The table lists the shear modulus, Poisson's ratio and elastic constant C12 of 8 crystals that contain gallium, calculated with PBEsol in GPAW.

```
crystal      structure  shear modulus (GPa)  Poisson's ratio  C12 (GPa)
Ga2InSbAs2       I-4m2                 31.7           0.2721         26
LiGaSe2          I-42d                 16.4           0.3170         27
LiGaInPt         F-43m                 27.5           0.3814         98
LiGa2Pt        Heusler                 38.0           0.3561        110
GaAu3       Cu3Au type                 15.6           0.4525        152
LaGa3       Cu3Au type                 40.6           0.2531         42
GaB2SbAs2        I-4m2                 71.6           0.2093         26
Ga3InAs4         P-4m2                 36.0           0.2650         28
```

The elastic constant C12 tends to be higher where the Poisson's ratio is higher. Counterexample: Ga2InSbAs2 and LaGa3. Poisson's ratio: 0.2721 and 0.2531. Elastic constant C12: 26 GPa and 42 GPa. So Ga2InSbAs2 has the higher Poisson's ratio and yet the lower elastic constant C12. The 3 crystals that contain arsenic have a mean elastic constant C12 of 27 GPa, the others one of 86 GPa.